This table holds calculated ionisation energy, band gap and electron affinity for 18 films that contain sulfur. The method was PBEsol, run in GPAW. Before these calculations, each crystal structure had been relaxed with PBE.

| crystal | crystal structure | film | ionisation energy (eV) | band gap (eV) | electron affinity (eV) |
|---|---|---|---|---|---|
| AuPS4(100) | I-4 | 6.6 Å | 5.94 | 1.0 | 4.967 |
| MnCdS2(100) | Pmn2_1 | 4.1 Å | 5.11 | 1.1 | 4.031 |
| Zn3Te2S(010) | Cm | 18.9 Å | 5.16 | 1.1 | 4.078 |
| Pb3TeSeS(11-20) | P3m1 | 8.9 Å | 4.85 | 1.1 | 3.708 |
| PbS(001) | rock salt | 12.0 Å | 4.51 | 1.3 | 3.227 |
| Bi2SO2(101) | I4/mmm | 11.1 Å | 4.87 | 1.6 | 3.243 |
| Ba2S3(110) | I4_1md | 6.5 Å | 4.02 | 1.7 | 2.364 |
| Zn2SeS(010) | Pmc2_1 | 6.8 Å | 5.76 | 1.8 | 3.935 |
| LaLuS3(100) | P2_1/m | 20.6 Å | 5.59 | 1.9 | 3.693 |
| Zn2Cd3S5(010) | Cm | 6.0 Å | 6.00 | 1.9 | 4.071 |
| Zn3TeSeS(11-20) | P3m1 | 6.1 Å | 5.66 | 1.9 | 3.717 |
| Zn3Se2S(11-20) | P3m1 | 8.0 Å | 5.88 | 2.0 | 3.892 |
| MgZn2SeS2(11-20) | P3m1 | 7.9 Å | 6.11 | 2.4 | 3.736 |
| SiS2(110) | I-42d | 12.0 Å | 6.44 | 2.4 | 3.995 |
| ZnCdSeS(11-20) | P3m1 | 4.1 Å | 6.16 | 2.5 | 3.688 |
| CdSO4(100) | Pmn2_1 | 6.6 Å | 7.48 | 2.7 | 4.801 |
| Be2Cd2TeS3(11-20) | P3m1 | 3.9 Å | 5.93 | 2.9 | 3.065 |
| ZnSO4(100) | I-4 | 5.0 Å | 7.94 | 4.3 | 3.619 |

- Crystals with a larger band gap tend to have a higher ionisation energy as well. The rule is not strict.
- Ba2S3(110) and AuPS4(100) break the pattern. With 1.7 eV against 1.0 eV, Ba2S3(110) has the larger band gap. Its ionisation energy of 4.02 eV is lower than the 5.94 eV of AuPS4(100).
- Split the table in two. The 3 crystals that contain oxygen have a mean band gap of 2.9 eV. The others have a mean of 1.8 eV.
- The largest band gap belongs to ZnSO4(100), with 4.3 eV. The smallest band gap belongs to AuPS4(100), with 1.0 eV.